Maximum zone-centre phonon frequency without LO shift and minimum optical phonon frequency for crystals of space group P-3m1 that contain tungsten: calculated values

Here we have 9 crystals of space group P-3m1 that contain tungsten. Their maximum zone-centre phonon frequency without LO shift and minimum optical phonon frequency were computed with PET-OMAD-S, using UPET. The mean atomic mass column is not a result of the calculations but follows from the formula.

| crystal | max. phonon at Γ, no LO shift (cm⁻¹) | min. optical phonon at Γ (cm⁻¹) | mean atomic mass (u) |
|---|---|---|---|
| Ta3WN4 | 600.4 | 91.81 | 98 |
| Nb2W | 190.0 | 127.49 | 123 |
| HfW2N3 | 627.5 | 108.66 | 98 |
| WMo2N3 | 630.5 | 80.90 | 70 |
| HfW2Mo3N6 | 611.2 | 77.31 | 77 |
| Ta4W5 | 194.2 | 88.31 | 183 |
| ZrW2N3 | 614.6 | 101.32 | 83 |
| Nb4W5 | 227.7 | 95.93 | 143 |
| Al4W5 | 362.9 | 37.21 | 114 |

On the whole, a crystal with a higher maximum zone-centre phonon frequency without LO shift usually has a lower mean atomic mass. The tendency does not hold for HfW2N3 and HfW2Mo3N6. The maximum zone-centre phonon frequency without LO shift is 627.5 cm⁻¹ for HfW2N3 and 611.2 cm⁻¹ for HfW2Mo3N6, while the mean atomic mass is 98 u and 77 u respectively, so the mean atomic mass of HfW2N3 is higher. The highest maximum zone-centre phonon frequency without LO shift in the table belongs to WMo2N3 (630.5 cm⁻¹), the lowest to Nb2W (190.0 cm⁻¹). The 5 crystals that contain nitrogen have a mean maximum zone-centre phonon frequency without LO shift of 616.8 cm⁻¹, and the others one of 243.7 cm⁻¹.